**Calculated volume per atom and density of crystals that contain nitrogen**

For 12 crystals that contain nitrogen, the volume per atom and density given below were calculated with MACE-MPA-0+D3(BJ) in MACE. The column of mean atomic mass is fixed by the composition and does not depend on the calculations.

| crystal | structure | mean atomic mass (u) | volume per atom (Å³) | density (g/cm³) |
|---|---|---|---|---|
| GaIn3N4 | P3m1 | 58.8 | 14.73 | 6.63 |
| ScInN2 | Pmmn | 46.9 | 11.86 | 6.57 |
| AlB3AsN3 | Pmm2 | 22.0 | 11.93 | 3.07 |
| YAlN2 | P-4m2 | 36.0 | 13.89 | 4.30 |
| GaN | zinc blende | 41.9 | 11.41 | 6.09 |
| Al2GaN3 | P3m1 | 27.6 | 10.76 | 4.26 |
| InAlN2 | I-42d | 42.5 | 12.63 | 5.58 |
| AlB3PN3 | Pmm2 | 16.6 | 10.89 | 2.52 |
| Ca2SiGeN4 | I-4 | 29.6 | 12.48 | 3.94 |
| GaB3PN3 | Pmm2 | 21.9 | 12.03 | 3.02 |
| Sc4InN5 | Immm | 36.5 | 11.44 | 5.30 |
| AlGa2N3 | I-4m2 | 34.7 | 11.07 | 5.21 |

Crystals with a higher mean atomic mass tend to have a higher density as well. The trend does not hold for YAlN2 relative to AlGa2N3. The mean atomic mass is higher for YAlN2 (36.0 u) than for AlGa2N3 (34.7 u), while the density is lower for YAlN2 (4.30 g/cm³) than for AlGa2N3 (5.21 g/cm³). Density is mean atomic mass divided by volume per atom, so the roomier packing of YAlN2 (13.89 Å³ per atom, against 11.07 Å³ for AlGa2N3) makes it less dense than AlGa2N3 even though its atoms are heavier. The lowest density, 2.52 g/cm³, belongs to AlB3PN3, and the highest, 6.63 g/cm³, to GaIn3N4.